Computed ionisation energy, band gap and electron affinity across sheets that contain chlorine

The table lists ionisation energy, band gap and electron affinity for 10 sheets that contain chlorine. All values were obtained from LDA calculations in GPAW. Before the present calculations, each structure was relaxed with rev-vdW-DF2.

```
crystal,form,ionisation energy (eV),band gap (eV),electron affinity (eV)
MgCl2,2 layers,8.3,5.5,2.788
PbCl2,"turned 180°, Cl over Cl",7.2,2.8,4.403
CrCl3,2 layers,6.6,1.5,5.163
NiCl2,4 layers,6.5,0.6,5.934
CoIrCl6,2 layers,6.4,0.8,5.595
MnCl2,3 layers,6.3,1.2,5.128
Ag2ReCl6,2 layers,6.3,0.4,5.879
MnGeCl6,2 layers,6.1,0.5,5.593
PbHClO,2 layers,6.0,2.7,3.239
GeSnPCl,2 layers,5.6,1.0,4.628
```

In general, band gap falls as electron affinity rises in this set. This does not hold for CrCl3 and GeSnPCl: CrCl3 has the larger electron affinity (5.163 eV against 4.628 eV), but its band gap is larger (1.5 eV against 1.0 eV). Across the set, electron affinity spans 2.788 eV (MgCl2) to 5.934 eV (NiCl2).